Calculated transverse speed of sound, Poisson's ratio and Young's modulus of crystals of three elements

Here you find 14 crystals of three elements with their transverse speed of sound, Poisson's ratio and Young's modulus, each calculated with MACE-MPA-0 in MACE 0.3.16.

\begin{tabular}{lrrr}
\hline
crystal & transverse speed of sound (km/s) & Poisson's ratio & Young's modulus (GPa) \\
\hline
Be4InAu3 (R3) & 1.610 & 0.40 & 82.18 \\
LiTaO3 (Cmcm) & 1.645 & 0.39 & 39.98 \\
In5AsP4 (R3m) & 2.380 & 0.32 & 70.44 \\
MgCdO2 (Pm) & 2.473 & 0.36 & 80.10 \\
Co3Pt2Si10 (C2/m) & 2.663 & 0.37 & 128.11 \\
Cu4GeP10 (R3m) & 2.830 & 0.26 & 82.10 \\
MgZn6O7 (Imm2) & 2.892 & 0.35 & 114.39 \\
VCoAs2 (Pmn2\_1) & 3.082 & 0.27 & 177.44 \\
Hf4TiO10 (C2/m) & 3.311 & 0.31 & 277.27 \\
BaSnO3 (cubic perovskite) & 3.470 & 0.24 & 206.11 \\
VCoSi (half-Heusler) & 3.618 & 0.33 & 195.07 \\
Zr2VN3 (Immm) & 4.096 & 0.28 & 290.79 \\
AlGaO3 (R3m) & 4.459 & 0.29 & 251.75 \\
TiFe3B4 (Pm) & 4.678 & 0.24 & 345.18 \\
\hline
\end{tabular}

As the Young's modulus rises, the transverse speed of sound tends to rise too. The tendency breaks for Be4InAu3 and In5AsP4. With 82.18 GPa against 70.44 GPa, the Young's modulus of Be4InAu3 is higher, yet its transverse speed of sound (1.610 km/s) is lower than that of In5AsP4 (2.380 km/s). You find a further exception in Hf4TiO10 and VCoSi. Although Hf4TiO10 has the higher Young's modulus, 277.27 GPa compared with 195.07 GPa for VCoSi, its transverse speed of sound of 3.311 km/s is lower than the 3.618 km/s of VCoSi. The Young's modulus is highest for TiFe3B4, at 345.18 GPa, and lowest for LiTaO3, at 39.98 GPa.